## Worked example: elastic constant C12 and lattice parameter a for crystals with the Heusler structure

Below are 8 crystals with the Heusler structure. Their elastic constant C12 and lattice parameter a were computed at the PET-OMat-S level with UPET 0.3.1.

\begin{tabular}{lrr}
\hline
crystal & C12 (GPa) & a (Å) \\
\hline
Hf2TiMo & 110.11 & 6.7214 \\
MgZn2Hg & 64.83 & 6.6592 \\
GaCu2Au & 123.26 & 6.1231 \\
TiCr2Mo & 146.36 & 6.0246 \\
CoNi2Sn & 162.47 & 5.9426 \\
Cr2GaCo & 149.44 & 5.8666 \\
AlGaNi2 & 140.86 & 5.7921 \\
MnGaCo2 & 158.42 & 5.6907 \\
\hline
\end{tabular}

- There is a general trend between the elastic constant C12 and the lattice parameter a. It is not strict, but a higher elastic constant C12 mostly means a smaller lattice parameter a.
- CoNi2Sn and AlGaNi2 run against this tendency. Although CoNi2Sn has the higher elastic constant C12 (162.47 GPa, compared with 140.86 GPa for AlGaNi2), its lattice parameter a of 5.9426 Å is larger than the 5.7921 Å of AlGaNi2.
- Look at the column for the elastic constant C12. Its largest entry, 162.47 GPa, is that of CoNi2Sn. Its smallest entry, 64.83 GPa, is that of MgZn2Hg.